This table shows the minimum direct gap, volume per atom and effective hole mass of 10 crystals of space group R3m. None of the values is measured: all were calculated in VASP with MS2.

| crystal | minimum direct gap (eV) | volume per atom (Å³) | hole mass (mₑ) |
|---|---|---|---|
| ZnSiN2 | 0.89 | 10.40 | 0.6 |
| InGaZnO4 | 1.33 | 11.66 | 1.1 |
| InAlN2 | 0.86 | 12.89 | 0.3 |
| ScAl2In2N5 | 1.23 | 13.26 | 0.8 |
| ScInN2 | 1.26 | 15.12 | 0.9 |
| ZnS | 2.59 | 19.52 | 0.4 |
| AlGaAsP | 1.70 | 21.49 | 0.3 |
| ZnSe | 1.73 | 22.53 | 0.3 |
| AlGaSbAs | 0.88 | 25.70 | 0.2 |
| ZnTe | 1.61 | 27.96 | 0.3 |

The volume per atom ranges from 10.40 Å³ for ZnSiN2 to 27.96 Å³ for ZnTe. If we compare the effective hole mass with the volume per atom, we see a general tendency for a larger effective hole mass to come with a smaller volume per atom.

An exception is ZnS. Its effective hole mass (0.4 mₑ) is larger than that of InAlN2 (0.3 mₑ), while its volume per atom (19.52 Å³) is larger than that of InAlN2 (12.89 Å³). A clear trend appears in ZnS 19.52 Å³, ZnSe 22.53 Å³, ZnTe 27.96 Å³, where only one element changes down a group: the volume per atom increases from each crystal to the next.